Density and volume per atom of crystals that contain platinum

For this exercise we take 12 crystals that contain platinum and tabulate their density and volume per atom, values that were calculated with SevenNet-l3i5 using SevenNet 0.13.0.

```
crystal,structure,density (g/cm³),volume per atom (Å³)
PtSi2,fluorite,8.6,16.2
CeGa3Pt,I-4m2,9.4,19.3
Co3Cu3Pt2,P4mm,12.7,12.4
CoPtIr2Si4,Pm,11.0,14.1
Fe2PtIr,P4/mmm,15.1,13.7
PtO2,rutile,11.0,11.4
Sr2PtTeO6,I4/m,7.1,13.9
LaPt2B,P6_222,12.5,17.9
MnFe2Ni6Pt3,Pmm2,12.3,12.4
MnFeNiPt,Pmmm,11.9,12.7
Pd4Pt2Si3,Amm2,11.3,14.6
Sr2FePtO6,P4/mmm,6.8,12.7
```

In this set of crystals, knowing the volume per atom tells us little about the density. The density of a crystal follows from two numbers, the mean atomic mass and the volume per atom, as their ratio. Taking the mass in u and the volume in Å³, we convert the ratio to g/cm³ by multiplying by 1.6605. Although the volume per atom of CoPtIr2Si4 (14.1 Å³) is close to that of Sr2PtTeO6 (13.9 Å³), the two crystals differ clearly in density, with 11.0 g/cm³ and 7.1 g/cm³. Of all the crystals in the table, CeGa3Pt has the largest volume per atom, 19.3 Å³, and PtO2 the smallest, 11.4 Å³. Among the crystals, 3 contain oxygen. Their mean volume per atom is 12.7 Å³, against 14.8 Å³ for the others.